Crystals of space group Immm that contain carbon: lattice parameter b, density and lattice parameter a

The lattice parameter b, density and lattice parameter a of 13 crystals of space group Immm that contain carbon were calculated with PET-OMat-S, using UPET 0.3.1, and are given in the table.

| crystal | b (Å) | density (g/cm³) | a (Å) |
|---|---|---|---|
| Ti2VCN2 | 4.1898 | 5.4 | 3.0097 |
| Ti3CN2 | 4.2746 | 5.2 | 3.0282 |
| HfTi2CN2 | 4.4466 | 8.2 | 3.0956 |
| Ta2NbV2C5 | 4.3802 | 9.7 | 3.1056 |
| HfTa2V2C5 | 4.4184 | 10.9 | 3.1161 |
| Nb2CrCN2 | 4.3507 | 7.2 | 3.1221 |
| HfTi2C3 | 4.4632 | 7.8 | 3.1483 |
| Ta3Nb2C5 | 4.4902 | 11.6 | 3.1726 |
| HfTa2C3 | 4.5276 | 13.8 | 3.1997 |
| Hf2Ta3C5 | 4.5402 | 13.6 | 3.2089 |
| Hf2NbC3 | 4.5919 | 11.1 | 3.2452 |
| Hf4TiC5 | 4.5968 | 11.3 | 3.2461 |
| Zr2NbCN2 | 4.5240 | 7.3 | 3.2500 |

- On the whole, density follows lattice parameter b: the larger the lattice parameter b, the higher the density, with exceptions.
- One exception: the lattice parameter b of Zr2NbCN2 is larger than that of HfTa2V2C5, 4.5240 Å against 4.4184 Å, yet its density, 7.3 g/cm³, is lower than 10.9 g/cm³.
- With lattice parameter b at 4.5276 Å for HfTa2C3 and 4.5240 Å for Zr2NbCN2, density still separates them: 13.8 g/cm³ and 7.3 g/cm³.